Lattice parameter a and band gap for a set of crystals of space group I-42m

The lattice parameter a and band gap given here for 13 crystals of space group I-42m were calculated, with optB88-vdW as the method and SIESTA as the code.

\begin{tabular}{lrr}
\hline
crystal & a (Å) & band gap (eV) \\
\hline
Cu2HgSnS4 & 5.70 & 0.000 \\
Cu3SbS4 & 5.48 & 0.000 \\
BaCaRu2O6 & 5.57 & 0.000 \\
CaRu2PbO6 & 5.50 & 0.000 \\
Cu2HgSnSe4 & 6.00 & 0.000 \\
SrCaRu2O6 & 5.48 & 0.000 \\
Zn2GaCuTe4 & 6.14 & 0.472 \\
NaMn2InTe4 & 6.62 & 1.049 \\
Mg2InAgSe4 & 6.13 & 1.126 \\
Ca2InAgSe4 & 6.55 & 1.131 \\
Mg2InCuS4 & 5.69 & 1.139 \\
Li3PS4 & 5.59 & 2.621 \\
Hf3TiO8 & 5.04 & 3.320 \\
\hline
\end{tabular}

Of all entries, NaMn2InTe4 has the largest lattice parameter a (6.62 Å), while Hf3TiO8 has the smallest (5.04 Å). No clear tendency links the lattice parameter a to the band gap in this table.